### Electron mean free path at 300 K, density of states near the Fermi level, product of resistivity and mean free path and Drude plasma energy across crystals that contain aluminium

Here are calculated electron mean free path at 300 K, density of states near the Fermi level, product of resistivity and mean free path and Drude plasma energy for 9 crystals that contain aluminium. The calculations were done with PBEsol in the unnamed code.

```
crystal   structure  electron mean free path at 300 K (nm)  DOS within 0.2 eV of the Fermi level (states/eV per atom)  resistivity × mean free path (×10⁻¹⁶ Ω m²)  Drude plasma energy (eV)
AlCu2Pt       P-3m1                                     15                                                       0.42                                       8.883                      6.47
Al2Ir        P4/mmm                                     15                                                       0.32                                      11.653                      6.69
Al5Cu          Pmmm                                     15                                                       0.35                                       6.440                      9.84
Al3RhRu2       Cmmm                                     11                                                       0.66                                       8.211                      6.19
Sc3AlN        Pm-3m                                     10                                                       0.46                                      19.042                      3.07
TaAlCoIr       P4mm                                      8                                                       0.60                                       9.042                      5.45
Al2PtMo      P4/mmm                                      7                                                       0.66                                      11.390                      4.69
Nb3AlCu2     P4/mmm                                      6                                                       0.65                                       9.917                      5.27
Ti3AlCu2     P4/mmm                                      4                                                       1.01                                       9.421                      4.41
```

Crystals with a longer electron mean free path at 300 K mostly have a lower density of states near the Fermi level, though not in every case. One exception is Al3RhRu2: its electron mean free path at 300 K is longer than that of TaAlCoIr (11 nm against 8 nm), yet its density of states near the Fermi level is higher (0.66 states/eV per atom against 0.60 states/eV per atom). Of all entries, Ti3AlCu2 has the highest density of states near the Fermi level, at 1.01 states/eV per atom, and Al2Ir has the lowest, at 0.32 states/eV per atom.